**Results for crystals that contain aluminium: Debye temperature, band gap and elastic constant C44**

This page gives calculated Debye temperature, band gap and elastic constant C44 for 6 crystals that contain aluminium. The calculations were done in VASP 6.6.1 at the r2SCAN+D4 level.

```
crystal      structure  elastic Debye temperature (K)  band gap (eV)  C44 (GPa)
AlN        zinc blende                            969           3.94      201.2
AlB2AsP2         I-4m2                            712           0.87      110.5
AlP        zinc blende                            569           1.91       67.9
Al2Au     antifluorite                            311           0.00       58.3
GaAlAs2           P3m1                            369           1.25       35.9
GaAlSb2           P3m1                            279           0.54       26.5
```

The largest band gap in the table belongs to AlN (3.94 eV), the smallest band gap to Al2Au (0.00 eV). On the whole, the band gap and the Debye temperature go up together: a larger band gap tends to come with a higher Debye temperature. AlP and AlB2AsP2 go the other way. Although the band gap of AlP (1.91 eV) is larger than that of AlB2AsP2 (0.87 eV), the Debye temperature of AlP (569 K) is lower than that of AlB2AsP2 (712 K).